Calculated values of mean nearest-neighbour distance and band gap across crystals that contain potassium

Using PBEsol as implemented in VASP, we computed the mean nearest-neighbour distance and band gap of 10 crystals that contain potassium. The table below summarizes these values. No calculation is needed for the mean atomic mass, which follows from the formula of each crystal.

```json
[
  {"crystal": "KBa3", "structure": "Fm-3m", "mean nearest-neighbour distance (Å)": 4.3043, "mean atomic mass (u)": 112.77, "band gap (eV)": 0.000},
  {"crystal": "K3Bi", "structure": "P6_3/mmc", "mean nearest-neighbour distance (Å)": 3.5691, "mean atomic mass (u)": 81.57, "band gap (eV)": 0.000},
  {"crystal": "Cs5KS6", "structure": "Amm2", "mean nearest-neighbour distance (Å)": 2.7436, "mean atomic mass (u)": 74.67, "band gap (eV)": 1.519},
  {"crystal": "KHf2BiO6", "structure": "Fm-3m", "mean nearest-neighbour distance (Å)": 2.2110, "mean atomic mass (u)": 70.11, "band gap (eV)": 0.918},
  {"crystal": "K4NiPt", "structure": "R-3m", "mean nearest-neighbour distance (Å)": 3.2350, "mean atomic mass (u)": 68.36, "band gap (eV)": 0.000},
  {"crystal": "KPdS6I", "structure": "P312", "mean nearest-neighbour distance (Å)": 2.4507, "mean atomic mass (u)": 51.64, "band gap (eV)": 0.000},
  {"crystal": "K2SnO3", "structure": "Pnma", "mean nearest-neighbour distance (Å)": 2.2180, "mean atomic mass (u)": 40.82, "band gap (eV)": 2.279},
  {"crystal": "K4PCl", "structure": "R-3m", "mean nearest-neighbour distance (Å)": 3.1761, "mean atomic mass (u)": 37.14, "band gap (eV)": 0.000},
  {"crystal": "KNaF2", "structure": "R-3m", "mean nearest-neighbour distance (Å)": 2.4399, "mean atomic mass (u)": 25.02, "band gap (eV)": 6.058},
  {"crystal": "KLi3F4", "structure": "Pm-3m", "mean nearest-neighbour distance (Å)": 2.3072, "mean atomic mass (u)": 16.99, "band gap (eV)": 5.845}
]
```

The band gap and the mean nearest-neighbour distance largely run against each other, so a larger band gap mostly comes with a smaller mean nearest-neighbour distance. The trend does not hold for KNaF2 and KHf2BiO6. Although the band gap of KNaF2, 6.058 eV, is larger than that of KHf2BiO6, 0.918 eV, its mean nearest-neighbour distance is larger, at 2.4399 Å against 2.2110 Å. Among these crystals, KBa3 has the largest mean nearest-neighbour distance at 4.3043 Å, while KHf2BiO6 has the smallest at 2.2110 Å.